Calculated density, minimum direct gap and volume per atom for crystals that contain calcium

Here are 7 crystals that contain calcium with their density, minimum direct gap and volume per atom. The values come from vdW-DF2 calculations run in SIESTA 5.4.2.

| crystal | structure | density (g/cm³) | minimum direct gap (eV) | volume per atom (Å³) |
|---|---|---|---|---|
| CaZrO3 | Cm | 4.2 | 3.0 | 14.06 |
| CaWS4 | I4_1/a | 3.7 | 0.9 | 26.19 |
| Ca6P3Br2Cl | P31m | 2.3 | 2.2 | 31.15 |
| Ca6As3Br2Cl | P31m | 2.8 | 1.8 | 32.89 |
| Ca6Sb3Br2Cl | P31m | 3.0 | 1.4 | 37.41 |
| Ca6Bi3Br2Cl | P31m | 3.8 | 1.0 | 38.73 |
| CaTe | zinc blende | 3.1 | 3.0 | 45.06 |

Look at Ca6P3Br2Cl 2.2 eV, Ca6As3Br2Cl 1.8 eV, Ca6Sb3Br2Cl 1.4 eV, Ca6Bi3Br2Cl 1.0 eV: one element changes down a group, and the minimum direct gap decreases every time. The density and the minimum direct gap don't appear to be related in any obvious way here.